**Data set of films that contain tantalum: surface energy, work function and density of states near the Fermi level**

For 9 films that contain tantalum we calculated the surface energy, work function and density of states near the Fermi level with PBE, using CP2K 2026.2, and collected the results in the table below.

```
crystal         crystal structure    film  surface energy (J/m²)  work function (eV)  DOS within 0.2 eV of the Fermi level (states/eV per atom)
ZrTaB2(10-10)                R-3m   4.8 Å                   2.86                4.55                                                       0.67
TaWSi4(010)                  Cmmm  15.9 Å                   2.22                4.42                                                       0.36
TaGe2(0001)                P6_222  11.2 Å                   1.73                4.39                                                       0.69
ZrTa5C6(100)                 C2/m   4.8 Å                   3.74                4.31                                                       0.65
TaNbAsP(11-20)               P3m1   8.4 Å                   2.18                4.25                                                       0.57
TiTaAl4(010)                 Amm2   3.9 Å                   1.99                4.15                                                       1.04
TiTa2C3(001)                 Immm   9.4 Å                   3.77                4.15                                                       0.36
Ta2Si(101)                 I4/mcm   5.9 Å                   2.64                4.02                                                       0.89
TaNb2C3(001)                 Immm  19.0 Å                   3.00                3.84                                                       0.42
```

Knowing the surface energy of a crystal in this table tells you little about its work function.